The table below lists the lattice parameter c, volume per atom and maximum zone-centre phonon frequency without LO shift of 10 crystals of space group R-3, as calculated with LDA in the unnamed plane-wave code.

\begin{tabular}{lrrr}
\hline
crystal & c (Å) & volume per atom (Å³) & max. phonon at Γ, no LO shift (cm⁻¹) \\
\hline
TeSO6 & 12.16 & 9.3 & 808.91 \\
ScAlO3 & 13.54 & 9.7 & 706.38 \\
TiZnO3 & 13.64 & 9.9 & 705.99 \\
TeSeO6 & 12.59 & 10.2 & 766.12 \\
CdTiO3 & 14.61 & 11.3 & 693.01 \\
ScInO3 & 14.19 & 11.8 & 634.16 \\
WTeO6 & 13.06 & 11.9 & 959.12 \\
Cr2S3 & 15.96 & 14.8 & 382.76 \\
Cr2Se3 & 16.55 & 17.5 & 273.11 \\
Cr2Te3 & 17.18 & 21.9 & 243.38 \\
\hline
\end{tabular}

No crystal in the table exceeds WTeO6 in maximum zone-centre phonon frequency without LO shift, which reaches 959.12 cm⁻¹ there, and none falls below Cr2Te3, at 243.38 cm⁻¹. There is a tendency for maximum zone-centre phonon frequency without LO shift and lattice parameter c to run in opposite directions: a higher maximum zone-centre phonon frequency without LO shift generally comes with a smaller lattice parameter c. Not every pair fits, however. For CdTiO3 and ScInO3 the maximum zone-centre phonon frequency without LO shift is 693.01 cm⁻¹ and 634.16 cm⁻¹, and the lattice parameter c is 14.61 Å and 14.19 Å, so the higher maximum zone-centre phonon frequency without LO shift here goes with the larger lattice parameter c. Averaged over the 7 crystals that contain oxygen, the maximum zone-centre phonon frequency without LO shift is 753.38 cm⁻¹. Over the remaining crystals it is 299.75 cm⁻¹.